**Screening of crystals of three elements by minimum direct gaps**

This table brings together the minimum direct gaps of 10 crystals of three elements. The numbers come from calculations with WC in PySCF. Before these calculations, all structures had been relaxed with PBE. One column, the mean atomic mass, is simply worked out from the formula rather than calculated.

```
crystal	minimum direct gap (eV)	mean atomic mass (u)
CsKBr2 (R-3m)	4.086	82.95
CsNaTe (P4/nmm)	1.925	94.50
GaBP2 (P-4m2)	0.661	35.62
Cs2GeCl6 (Fm-3m)	2.148	61.24
BaZrO3 (cubic perovskite)	3.292	55.31
Si6GeSn (P-42m)	0.146	44.98
RbCdCl3 (cubic perovskite)	2.006	60.85
CsPbCl3 (cubic perovskite)	1.973	89.29
Si3GeO8 (C2)	4.675	23.74
RbPbCl3 (cubic perovskite)	1.987	79.80
```

There is no clear link between the mean atomic mass and the minimum direct gap in these results.